Calculated net spin moment per atom and band gap of crystals of three elements

Calculations with VASP at the HSE06 level furnish the net spin moment per atom and band gap of the 12 crystals of three elements collected in the following table. Structural relaxation had been carried out in advance with PBE.

| crystal | net moment per atom (μB) | band gap (eV) |
|---|---|---|
| LiMn2Te4 (spinel) | 1.00 | 0.00 |
| EuGeN2 (P3m1) | 1.65 | 0.00 |
| Ca2Mn2N (P4/mmm) | 0.00 | 0.00 |
| Mn3SnN (P-4m2) | 0.00 | 0.00 |
| YNiO3 (Pnma) | 0.20 | 0.00 |
| Fe3Bi3S8 (R-3m) | 0.93 | 0.00 |
| MnWO4 (Cmmm) | 0.79 | 0.00 |
| SrRuO3 (cubic perovskite) | 0.40 | 0.00 |
| MnCdS2 (R3m) | 1.25 | 1.91 |
| VAsO4 (Cmcm) | 0.33 | 2.97 |
| Ta2Mn2O7 (Fd-3m) | 0.91 | 3.19 |
| AlFeF5 (Immm) | 0.57 | 4.65 |

Within this table, the band gap and the net spin moment per atom show no clear relation to one another.